**Calculated change in volume per atom and distance to the site's neighbours of point defects in crystals that contain titanium**

Using UPET, the change in volume per atom and distance to the site's neighbours of 17 point defects in crystals that contain titanium were calculated with PET-OMat-S. The results are tabulated below.

```
crystal,crystal structure,defect,change in volume (%),mean distance to neighbours (Å)
PbTiO3,P4mm,"16.7% N, +0.5% biaxial strain in the (001) plane",-1.830,1.86
HfTiO4,I-4m2,"V-doped, cell of 30 atoms",-0.131,1.99
Ti3WCN,Imm2,12.5% Mo,0.024,2.09
ZrTiN2,Cmmm,12.5% Sn,1.977,2.21
Ti5In2CoN2,I4/mmm,5% Zr,1.122,2.22
ZrTiCN,P4mm,"B-doped, cell of 32 atoms",0.646,2.25
ZrHf2Ti2N5,R-3m,20% C,1.568,2.27
Ti3Nb3Al2C4,P-3m1,16.7% Hf,1.546,2.29
HfTiN2,P4/mmm,6.25% P,3.382,2.40
ZrTiC2,R-3m,7.14% P,3.176,2.44
Ti2RuRe,Heusler,"V-doped, cell of 32 atoms",0.252,2.73
TiNbCo4,F-43m,"V-doped, cell of 24 atoms",-1.041,2.76
TiZn,CsCl type,"Hf-doped, cell of 32 atoms",1.062,2.78
TiSi,Cmmm,25% Ge,2.995,2.79
ZrTi3Mo4Si8,C2,"Nb-doped, cell of 32 atoms",0.509,2.84
Ti,hcp,3.12% Ga,-0.580,2.87
TiAl,Pmmm,8.33% Zn,-0.423,2.89
```

The change in volume per atom and the distance to the site's neighbours do not appear to be related in any clear way here.